Comparison of point defects in crystals that contain carbon by calculated distance to the site's neighbours and change in volume per atom

For 9 point defects in crystals that contain carbon, the distance to the site's neighbours and change in volume per atom were calculated with PET-OMat-S using UPET 0.3.1, and the results are given in the table.

```json
[
  {"crystal": "W2C", "crystal structure": "P-31m", "defect": "P-doped, cell of 27 atoms", "mean distance to neighbours (Å)": 2.323, "change in volume (%)": 3.68},
  {"crystal": "HfSiC2", "crystal structure": "P3m1", "defect": "P-doped, cell of 32 atoms", "mean distance to neighbours (Å)": 2.164, "change in volume (%)": 2.92},
  {"crystal": "Zr6CN5", "crystal structure": "P-3m1", "defect": "5% S", "mean distance to neighbours (Å)": 2.489, "change in volume (%)": 1.91},
  {"crystal": "Hf3Ta2C5", "crystal structure": "Immm", "defect": "20% B", "mean distance to neighbours (Å)": 2.312, "change in volume (%)": 1.79},
  {"crystal": "LuNi2B2C", "crystal structure": "I4/mmm", "defect": "10% Fe", "mean distance to neighbours (Å)": 2.015, "change in volume (%)": 0.03},
  {"crystal": "Co2C", "crystal structure": "Pnnm", "defect": "25% N, +3.6% biaxial strain in the (001) plane", "mean distance to neighbours (Å)": 1.905, "change in volume (%)": 0.01},
  {"crystal": "Zr5C2N3", "crystal structure": "R-3m", "defect": "6.67% Hf", "mean distance to neighbours (Å)": 2.263, "change in volume (%)": -0.23},
  {"crystal": "Ti2Si3C5", "crystal structure": "P3m1", "defect": "V-doped, cell of 30 atoms", "mean distance to neighbours (Å)": 1.925, "change in volume (%)": -1.13},
  {"crystal": "Si3C", "crystal structure": "Imm2", "defect": "B-doped, cell of 32 atoms", "mean distance to neighbours (Å)": 1.783, "change in volume (%)": -3.18}
]
```

The largest change in volume per atom in the table is found for P-doped W2C (3.68 %), and the smallest change in volume per atom for B-doped Si3C (−3.18 %). A broad positive relation between distance to the site's neighbours and change in volume per atom is seen: the crystals with a larger distance to the site's neighbours mostly show a larger change in volume per atom. One deviation is seen for Hf3Ta2C5 with 20% B compared with P-doped HfSiC2: the distance to the site's neighbours is larger for Hf3Ta2C5 with 20% B (2.312 Å) than for P-doped HfSiC2 (2.164 Å), whereas the change in volume per atom of Hf3Ta2C5 with 20% B (1.79 %) is smaller than that of P-doped HfSiC2 (2.92 %).